**Table of formation energy and lattice parameter a for crystals of space group Fddd**

For 7 crystals of space group Fddd, the formation energy and lattice parameter a were calculated with SevenNet-0+D3(BJ) using SevenNet 0.13.0, and the results are collected below.

| crystal | formation energy (eV/atom) | a (Å) |
|---|---|---|
| InBrO | -1.0856 | 7.567 |
| InHO | -0.7822 | 7.561 |
| InClO | -1.2976 | 7.355 |
| InOF | -2.0749 | 7.173 |
| Na2SO4 | -1.9539 | 5.854 |
| Ag2SO4 | -0.9309 | 5.558 |
| Au2SO4 | -0.6588 | 4.834 |

The lattice parameter a is largest for InBrO, at 7.567 Å, and smallest for Au2SO4, at 4.834 Å. Knowing the formation energy of a crystal here says little about its lattice parameter a. The 4 crystals that contain indium have a mean lattice parameter a of 7.414 Å, the others one of 5.415 Å.